# Minimum direct gaps of crystals with the zinc-blende structure

Calculated values only: minimum direct gaps of 18 crystals with the zinc-blende structure, obtained with Elk at the WC level. Structures used here were first relaxed at the PBEsol level. The mean atomic mass is not a calculated result. It follows directly from the formula.

| crystal | mean atomic mass (u) | minimum direct gap (eV) |
|---|---|---|
| BN | 12.41 | 8.83 |
| SiC | 20.05 | 4.48 |
| AlN | 20.49 | 4.08 |
| BP | 20.89 | 3.41 |
| MgS | 28.18 | 3.31 |
| BAs | 42.87 | 3.26 |
| AlP | 28.98 | 3.11 |
| BSb | 66.28 | 2.61 |
| AlAs | 50.95 | 1.85 |
| GaN | 41.87 | 1.70 |
| ZnTe | 96.49 | 1.20 |
| ZnSe | 72.18 | 1.20 |
| CdS | 72.23 | 0.97 |
| SnC | 65.36 | 0.75 |
| SiSn | 73.40 | 0.59 |
| CdSe | 95.69 | 0.43 |
| CuBr | 71.72 | 0.40 |
| TiGe | 60.25 | 0.15 |

At 8.83 eV, the minimum direct gap of BN is the largest in the set, while TiGe sits at the bottom with 0.15 eV. Sorting by minimum direct gap puts the crystals roughly, but not strictly, in order of falling mean atomic mass. Compare ZnTe with TiGe. The minimum direct gap of ZnTe is 1.20 eV, that of TiGe 0.15 eV, and yet the mean atomic mass of ZnTe (96.49 u) is higher than that of TiGe (60.25 u).